Young's modulus and effective hole mass for a set of crystals of space group Cm

Calculations with GFN1-xTB in tblite were carried out for 11 crystals of space group Cm, and the resulting Young's modulus and effective hole mass are tabulated below.

| crystal | Young's modulus (GPa) | hole mass (mₑ) |
|---|---|---|
| Si6GeSnC8 | 307 | 0.8 |
| SiGe | 103 | 0.2 |
| GaB3P2N2 | 205 | 0.4 |
| Si4Ge5Sn | 92 | 0.2 |
| Cu3I2Br | 42 | 1.0 |
| B4AsP3 | 316 | 0.3 |
| Si11Sn | 109 | 0.3 |
| WMo4S10 | 73 | 0.9 |
| B5P4N | 338 | 0.3 |
| Si10GeSn | 108 | 0.3 |
| B3AsN2 | 214 | 0.6 |

When the Young's modulus is compared with the effective hole mass, no consistent pattern is found for these crystals. For the 3 crystals that contain phosphorus, the Young's modulus averages 286 GPa. The remaining crystals average 131 GPa.